This table holds calculated ionisation energy and minimum direct gap for 9 films that contain potassium. The method is r2SCAN, the unnamed program.

| crystal | crystal structure | film | ionisation energy (eV) | minimum direct gap (eV) |
|---|---|---|---|---|
| K2NaAlF6(110) | Fm-3m | 11.5 Å | 7.872 | 6.43 |
| KAlBrF3(100) | – | 7 Å, Br at the surface | 7.205 | 5.14 |
| KSbO3(10-11) | R-3 | 18.2 Å | 5.020 | 3.21 |
| K2SeBr2O5(11-20) | – | 12 Å, Se at the surface | 6.107 | 2.69 |
| KNaSe(110) | half-Heusler | 10.3 Å | 3.895 | 2.43 |
| KAuS(100) | Cmcm | 12.5 Å | 4.588 | 2.41 |
| K4ZnP2(11-20) | R-3m | 11.3 Å | 2.732 | 0.92 |
| K2PtC2(11-20) | P-3m1 | 10.4 Å | 2.242 | 0.77 |
| Cs3K2AgSb2(11-20) | R-3m | 9.3 Å | 2.562 | 0.56 |

The ionisation energy is highest for K2NaAlF6(110) and lowest for K2PtC2(11-20), at 7.872 eV and 2.242 eV. Crystals with a larger minimum direct gap mostly have a higher ionisation energy as well. KSbO3(10-11) and K2SeBr2O5(11-20) run against this: KSbO3(10-11) has the larger minimum direct gap (3.21 eV against 2.69 eV), yet its ionisation energy is lower (5.020 eV against 6.107 eV).